Distance to the site's neighbours, maximum gap near the Fermi level and change in volume per atom of point defects in crystals that contain carbon

Calculations with LDA in CP2K provided the distance to the site's neighbours, maximum gap near the Fermi level and change in volume per atom of the 8 point defects in crystals that contain carbon in the table.

```
crystal  crystal structure                      defect  mean distance to neighbours (Å)  max. gap near the Fermi level (eV)  change in volume (%)
SiC                    R3m                     14.3% N                            1.865                                0.80                 −1.19
Si4SnC5               P3m1  Ge-doped, cell of 40 atoms                            1.923                                1.21                 −1.69
Si7SnC8                 Cm                     6.25% N                            1.959                                1.34                 −0.32
HgCN2               P2_1/c  Zn-doped, cell of 32 atoms                            1.964                                1.77                 −1.88
Al4C3                 R-3m  Pb-doped, cell of 28 atoms                            2.119                                0.37                  4.57
SnC                 P6_3mc                     6.25% N                            2.178                                0.71                  0.15
Si3PbC4               P3m1  Bi-doped, cell of 32 atoms                            2.198                                0.22                  4.04
Si2GeC               I-42d  Sb-doped, cell of 32 atoms                            2.495                                0.21                  1.29
```

Sb-doped Si2GeC has the largest distance to the site's neighbours of all entries, 2.495 Å, while SiC with 14.3% N has the smallest distance to the site's neighbours, 1.865 Å. A larger distance to the site's neighbours is mostly accompanied by a smaller maximum gap near the Fermi level in this table. An exception is Zn-doped HgCN2: its distance to the site's neighbours is larger than that of SiC with 14.3% N (1.964 Å against 1.865 Å), yet its maximum gap near the Fermi level is larger (1.77 eV against 0.80 eV).